Work function and surface energy of films with (001) faces

The following table gives work function and surface energy for 6 films with (001) faces, as calculated by Quantum ESPRESSO 7.5 at the PBEsol level.

| crystal | crystal structure | film | work function (eV) | surface energy (J/m²) |
|---|---|---|---|---|
| Ru(001) | fcc | 20.7 Å | 5.01 | 3.483 |
| OsSi(001) | P2_13 | 9.5 Å | 4.96 | 2.990 |
| CoIrSiGe(001) | P2_1 | 9.4 Å | 4.99 | 2.233 |
| PdP2(001) | C2/c | 9.9 Å | 5.07 | 1.664 |
| CuP2(001) | P2_1/c | 3.4 Å | 5.22 | 1.052 |
| PdSe2(001) | Pa-3 | 12.4 Å | 4.86 | 0.348 |

Among the crystals listed, surface energy is highest for Ru(001) and lowest for PdSe2(001), with 3.483 J/m² and 0.348 J/m² respectively. No clear dependence of surface energy on work function is apparent in these data.